Calculations with PBEsol in the unnamed plane-wave code give the distance to the site's neighbours and maximum gap near the Fermi level of the 8 germanium-doped crystals that contain sulfur shown in the table.

| crystal | crystal structure | defect | mean distance to neighbours (Å) | max. gap near the Fermi level (eV) |
|---|---|---|---|---|
| ZnAg2SiS4 | Pc | Ge-doped, cell of 32 atoms | 2.236 | 1.466 |
| GaS | – | Ge-doped, sheet, cell of 36 atoms | 2.436 | 1.738 |
| GaIn5S6 | – | Ge-doped, sheet, cell of 36 atoms | 2.460 | 1.644 |
| Sn2SeS3 | – | Ge-doped, sheet, cell of 36 atoms | 2.467 | 0.804 |
| Ga2Ag2TeS3 | C2 | Ge-doped, cell of 32 atoms | 2.479 | 0.320 |
| InS | – | Ge-doped, sheet, cell of 36 atoms | 2.491 | 1.425 |
| ZnS | P6_3mc | Ge-doped, cell of 36 atoms | 2.557 | 1.181 |
| CdS | wurtzite | Ge-doped, cell of 36 atoms | 2.579 | 0.668 |

Maximum gap near the Fermi level and distance to the site's neighbours tend to move in opposite directions, a larger maximum gap near the Fermi level mostly going with a smaller distance to the site's neighbours. Ge-doped InS departs from this: its maximum gap near the Fermi level is larger than that of Ge-doped Sn2SeS3 (1.425 eV against 0.804 eV), yet its distance to the site's neighbours is larger (2.491 Å against 2.467 Å).